Computed formation energy and minimum direct gap for crystals of space group Cm

Below are calculated values for 8 crystals of space group Cm. The table gives the formation energy and minimum direct gap, computed with PBEsol in GPAW 26.7.0. Unlike the other columns, the mean atomic mass was not calculated. It is taken from the formula.

```
crystal       formation energy (eV/atom)  minimum direct gap (eV)  mean atomic mass (u)
Sn4Se5S3                         -0.3827                     0.26                    80
Mg3Hg3Se2S4                      -0.7251                     0.69                    80
Li2HgSiTeSe3                     -0.6342                     1.07                    76
Mg3Cd3Se2S4                      -0.9504                     0.57                    58
Mg3Cd3SeS5                       -1.0021                     1.80                    54
Al6As5P                          -0.4539                     1.57                    47
Mg3Zn3Se2S4                      -0.9361                     1.58                    46
Na3AgH4O4                        -1.1089                     1.23                    20
```

The minimum direct gap is largest for Mg3Cd3SeS5 (1.80 eV) and smallest for Sn4Se5S3 (0.26 eV). Crystals with a higher mean atomic mass mostly have a smaller minimum direct gap.

Mg3Cd3SeS5 and Na3AgH4O4 go against this. Mg3Cd3SeS5 has a higher mean atomic mass (54 u against 20 u), yet its minimum direct gap is larger (1.80 eV against 1.23 eV). Consider the series Mg3Zn3Se2S4 1.58 eV, Mg3Cd3Se2S4 0.57 eV, Mg3Hg3Se2S4 0.69 eV. One element moves down its group, but the minimum direct gap does not follow a single direction.